**The volume per atom and lattice parameter c of crystals of space group P1 that contain sulfur from calculation**

For 6 crystals of space group P1 that contain sulfur, the volume per atom and lattice parameter c given below were calculated with PET-OMAD-S+D3(BJ) in UPET 0.3.1.

| crystal | volume per atom (Å³) | c (Å) |
|---|---|---|
| SiGe3Se4S4 | 22.606 | 7.5372 |
| Si3GeSe4S4 | 22.097 | 7.5649 |
| ZnCu2SnSe3S | 21.032 | 6.7482 |
| ZnCu2SnSe2S2 | 20.249 | 6.6600 |
| ZnCu2SnSeS3 | 19.506 | 6.5887 |
| H2SO3 | 10.913 | 5.8223 |

The smallest lattice parameter c, 5.8223 Å, belongs to H2SO3, and the largest, 7.5649 Å, to Si3GeSe4S4. Ordered by lattice parameter c, the crystals fall roughly into the same order of volume per atom. The trend does not hold for Si3GeSe4S4 relative to SiGe3Se4S4. The lattice parameter c is larger for Si3GeSe4S4 (7.5649 Å) than for SiGe3Se4S4 (7.5372 Å), while the volume per atom is smaller for Si3GeSe4S4 (22.097 Å³) than for SiGe3Se4S4 (22.606 Å³).